Below are band gap and effective hole mass of 13 crystals that contain magnesium. All values were calculated with PBEsol using Quantum ESPRESSO 7.5.

| crystal | structure | band gap (eV) | hole mass (mₑ) |
|---|---|---|---|
| BaSrMg4Sb4 | C2/m | 0.85 | 0.2 |
| MgPbTeSe | P3m1 | 0.93 | 0.4 |
| BaMg2As2 | P-3m1 | 1.03 | 0.3 |
| MgCd3Te4 | P-43m | 1.04 | 0.2 |
| MgZn5Se6 | P3m1 | 1.32 | 0.3 |
| MgZn4SeS4 | R3m | 1.59 | 0.4 |
| Mg2Zn2CdS5 | R3m | 1.69 | 0.6 |
| MgZnSe2 | Pca2_1 | 1.90 | 0.4 |
| MgZnSeS | Pmm2 | 1.97 | 0.4 |
| CaMg2N2 | P-3m1 | 2.15 | 0.5 |
| Mg4CdS5 | R3m | 2.24 | 0.6 |
| Mg7Se3S4 | R3m | 2.62 | 0.7 |
| MgCl2 | rutile | 4.56 | 1.5 |

The band gap is largest for MgCl2 at 4.56 eV and smallest for BaSrMg4Sb4 at 0.85 eV. The band gap and the effective hole mass tend to increase together across the table. The trend breaks for MgZn5Se6 and MgPbTeSe. Although the band gap of MgZn5Se6 is larger, at 1.32 eV against 0.93 eV, its effective hole mass of 0.3 mₑ is smaller than the 0.4 mₑ of MgPbTeSe. MgZnSeS and Mg2Zn2CdS5 also go against the tendency. The band gap of MgZnSeS is larger, 1.97 eV compared with 1.69 eV, while the effective hole mass of MgZnSeS is smaller, 0.4 mₑ compared with 0.6 mₑ for Mg2Zn2CdS5.